# Results: volume per atom and minimum direct gap of crystals that contain sulfur

The values of volume per atom and minimum direct gap shown here for 7 crystals that contain sulfur come from PBE calculations carried out in the unnamed code.

| crystal | structure | volume per atom (Å³) | minimum direct gap (eV) |
|---|---|---|---|
| Ge3PbTe2SeS | Pm | 27.298 | 0.47 |
| Nb2S5 | C2 | 26.917 | 0.78 |
| Mg2ZnCd4S7 | R-3m | 19.341 | 0.59 |
| Rb4Ni3Pd3S8 | C2 | 24.769 | 0.98 |
| Pb4Se3S | Pm-3m | 29.401 | 0.32 |
| Cr2S3 | R-3 | 16.848 | 0.60 |
| KInP2S7 | C2 | 27.387 | 1.98 |

KInP2S7 has the largest minimum direct gap in the table, at 1.98 eV, while Pb4Se3S has the smallest minimum direct gap, at 0.32 eV. Set against each other, the volume per atom and the minimum direct gap of these crystals show no clear connection. The volume per atom of Ge3PbTe2SeS and of KInP2S7 is nearly identical, at 27.298 Å³ and 27.387 Å³, yet the minimum direct gap is 0.47 eV for Ge3PbTe2SeS and 1.98 eV for KInP2S7.